For 16 point defects in crystals that contain silicon, the maximum atomic spin moment and gap between filled and empty levels were calculated with PBE, using CP2K, and are given in the following table. Structural relaxation preceded the calculations and was carried out with PBEsol.

| crystal | crystal structure | defect | max. spin moment of an atom (μB) | gap between filled and empty levels (eV) |
|---|---|---|---|---|
| ZnHgSiSe4 | I-4 | Bi-doped, cell of 35 atoms | 0.21 | 0.07 |
| Si3N4 | P6_3/m | N vacancy (site 1 of 2), cell of 27 atoms | 0.27 | 0.00 |
| Mg4Si3SnN8 | P-4 | H interstitial, cell of 33 atoms | 0.56 | 0.00 |
| Si5GeN8 | Pm | N vacancy (site 1 of 8), cell of 27 atoms | 0.61 | 0.07 |
| Si3GeO8 | C2 | Si vacancy (site 2 of 2), cell of 23 atoms | 0.98 | 1.16 |
| SiC3 | R3m | N-doped, −0.75% biaxial strain in the (0001) plane, cell of 28 atoms | 0.64 | 0.22 |
| Si2GeO6 | C2 | Ge vacancy, cell of 35 atoms | 0.91 | 0.34 |
| SnSiO4 | I-4 | 5% F | 0.69 | 0.98 |
| YScSi2O7 | C2 | 7.14% N | 0.90 | 1.34 |
| SiGe5N8 | I-4 | N vacancy (next to 2 Ge and 1 Si), cell of 27 atoms | 0.39 | 0.00 |
| TiSi3O8 | Immm | N-doped, cell of 36 atoms | 0.88 | 0.97 |
| TiSi2O6 | C222 | 16.7% N | 0.90 | 0.23 |
| SiGe4SnN8 | C2/m | Ga-doped, cell of 28 atoms | 0.15 | 0.00 |
| Mg2SiO4 | spinel | Ga-doped, cell of 28 atoms | 0.17 | 0.00 |
| SiGe3O8 | C2 | 12.5% Cl | 0.64 | 0.74 |
| Si2GeN4 | Cc | Al-doped, cell of 28 atoms | 0.14 | 0.00 |

Of all crystals listed, the Si vacancy in Si3GeO8 has the largest maximum atomic spin moment (0.98 μB) and Al-doped Si2GeN4 the smallest (0.14 μB). A larger maximum atomic spin moment goes, as a rule, with a larger gap between filled and empty levels. Of the H interstitial in Mg4Si3SnN8 and Bi-doped ZnHgSiSe4, it is the H interstitial in Mg4Si3SnN8 that has the larger maximum atomic spin moment (0.56 μB, against 0.21 μB for Bi-doped ZnHgSiSe4). Its gap between filled and empty levels, however, is smaller: 0.00 eV against 0.07 eV. The maximum atomic spin moment hardly distinguishes the Ge vacancy in Si2GeO6 from YScSi2O7 with 7.14% N (0.91 μB against 0.90 μB). The gap between filled and empty levels, however, is 0.34 eV for the Ge vacancy in Si2GeO6 and 1.34 eV for YScSi2O7 with 7.14% N. Of the crystals listed, 8 contain oxygen. Their mean maximum atomic spin moment is 0.76 μB, while that of the others is 0.37 μB.